All values in the table were calculated with PBE in VASP 6.6.1 and give the effective hole mass and band gap of 8 crystals of two elements. Prior to these calculations, the structures were relaxed with PBEsol.

```
crystal          hole mass (mₑ)  band gap (eV)
Si3Ge7 (Imm2)               0.1          0.506
CeO2 (fluorite)             1.4          1.951
CdF2 (P3_121)               1.8          2.253
Si3Ge (Cm)                  0.2          0.550
HfO2 (Pca2_1)               1.9          4.371
BaF2 (Pnma)                 2.3          7.148
HfO2 (fluorite)             0.7          3.840
ZnTe (P6_3mc)               0.2          1.373
```

- Where the effective hole mass is larger, the band gap is mostly larger as well.
- Against this tendency, CeO2 has a larger effective hole mass than HfO2 (fluorite) (1.4 mₑ and 0.7 mₑ) and still a smaller band gap (1.951 eV and 3.840 eV).
- Among these crystals, BaF2 has the largest effective hole mass, at 2.3 mₑ, and Si3Ge7 the smallest effective hole mass, at 0.1 mₑ.